The values in the following table are the lattice parameter a, band gap and density of 12 crystals of space group P-43m that contain tellurium. I obtained them from PBE calculations carried out in CP2K.

| crystal | a (Å) | band gap (eV) | density (g/cm³) |
|---|---|---|---|
| Li3NbTe4 | 6.60 | 1.406 | 3.598 |
| SrLi3ScTe4 | 6.74 | 1.867 | 3.600 |
| SrLi3AlTe4 | 6.57 | 1.194 | 3.780 |
| SrLi3InTe4 | 6.75 | 0.759 | 3.959 |
| SrLi3GaTe4 | 6.59 | 0.493 | 3.991 |
| Cd4TeS3 | 6.12 | 0.635 | 4.880 |
| Zn4TeSe3 | 5.86 | 0.893 | 5.164 |
| Cd4Te3S | 6.46 | 0.458 | 5.325 |
| ZnCd3Te4 | 6.54 | 0.676 | 5.422 |
| Zn3CdTe4 | 6.31 | 0.834 | 5.424 |
| Zn4Te3O | 5.81 | 0.000 | 5.604 |
| Zn4TeO3 | 5.02 | 0.000 | 5.724 |

A larger band gap mostly goes with a lower density in this table. Zn3CdTe4 has a larger band gap than SrLi3GaTe4 (0.834 eV against 0.493 eV), yet its density is higher: 5.424 g/cm³ against 3.991 g/cm³.

Zn4TeSe3 and SrLi3InTe4 depart from the tendency as well. Although Zn4TeSe3 has the larger band gap of the two (0.893 eV versus 0.759 eV), its density (5.164 g/cm³) is higher than that of SrLi3InTe4 (3.959 g/cm³). In the series SrLi3AlTe4 1.194 eV, SrLi3GaTe4 0.493 eV, SrLi3InTe4 0.759 eV a single element descends its group, and the band gap rises at some steps and falls at others. A mean band gap of 1.144 eV for the 5 crystals that contain lithium stands against a mean of 0.499 eV for all others.

Volumes from PBE are usually a little above the measured values, so the densities are a little too low. I cannot tell from these calculations whether every one of these crystals can be made. Some are known only on paper.